# A table of volume per atom and density for crystals that contain arsenic

Here we compare 11 crystals that contain arsenic by their volume per atom and density. Every value comes from an OFR2 calculation in VASP 6.6.1.

```
crystal            volume per atom (Å³)  density (g/cm³)
Be2SiGeAs2P2 (P1)                  18.1             3.80
Cu3AsS4 (P-43m)                    18.1             4.53
Al4SbAs3 (Pm-3m)                   19.5             4.84
AlCdAsSe (R3m)                     25.1             4.86
Al3SbAs2 (Cmcm)                    19.7             4.95
Al2SbAs (P4/mmm)                   20.8             5.01
Al2SbAs (P-6m2)                    20.5             5.07
Al6Sb5As (P-62m)                   22.2             5.27
AlGa4In3As8 (Pm)                   24.5             5.30
GaInAs2 (P3m1)                     25.2             5.50
GaCdAsSe (R3m)                     25.0             5.58
```

Crystals with a higher density mostly have a larger volume per atom as well. The trend does not hold for Al2SbAs (P-6m2) and AlCdAsSe. The density of Al2SbAs (P-6m2) (5.07 g/cm³) exceeds that of AlCdAsSe (4.86 g/cm³), while the volume per atom of Al2SbAs (P-6m2) (20.5 Å³) is smaller than the 25.1 Å³ of AlCdAsSe. Mean atomic mass divided by volume per atom gives the density. With u for mass and Å³ for volume, the factor 1.6605 turns this into g/cm³. Split the table in two: 3 crystals contain gallium and average a density of 5.46 g/cm³, and the remaining ones average 4.79 g/cm³. The highest density belongs to GaCdAsSe (5.58 g/cm³) and the lowest to Be2SiGeAs2P2 (3.80 g/cm³).